Calculated density and mean nearest-neighbour distance of crystals of space group Fmmm

For 10 crystals of space group Fmmm, I calculated the density and mean nearest-neighbour distance with PBEsol in Quantum ESPRESSO 7.5. The results are in the table below. Unlike the other columns, the mean atomic mass is taken from the formula rather than from the calculations.

| crystal | density (g/cm³) | mean nearest-neighbour distance (Å) | mean atomic mass (u) |
|---|---|---|---|
| Cs2Pb2I3Br2Cl | 4.79 | 3.20 | 125.62 |
| Nb2W | 12.21 | 2.76 | 123.22 |
| NbW2 | 15.73 | 2.73 | 153.53 |
| TiW4 | 16.61 | 2.72 | 156.65 |
| WMo4 | 12.21 | 2.71 | 113.53 |
| TiW2 | 14.66 | 2.71 | 138.52 |
| SrGa4 | 5.92 | 2.71 | 73.30 |
| Nb2Re | 12.59 | 2.71 | 124.01 |
| WMo2 | 13.49 | 2.71 | 125.25 |
| CaCu2Si2 | 4.72 | 2.50 | 44.67 |

There is a general tendency for the density to be higher where the mean atomic mass is higher. An exception can be seen in Cs2Pb2I3Br2Cl, whose mean atomic mass (125.62 u) is higher than that of Nb2W (123.22 u), while its density (4.79 g/cm³) is lower than that of Nb2W (12.21 g/cm³).

One might expect Cs2Pb2I3Br2Cl to be denser than Nb2W, since its atoms are heavier. They are, however, spread over more room (43.573 Å³ per atom against 16.753 Å³), and this accounts for its lower density. In the table, TiW4 has the highest density and CaCu2Si2 the lowest density, with values of 16.61 g/cm³ and 4.72 g/cm³ respectively. Averaged over the 6 crystals that contain tungsten, the density is 14.15 g/cm³. For the remaining crystals it is 7.00 g/cm³.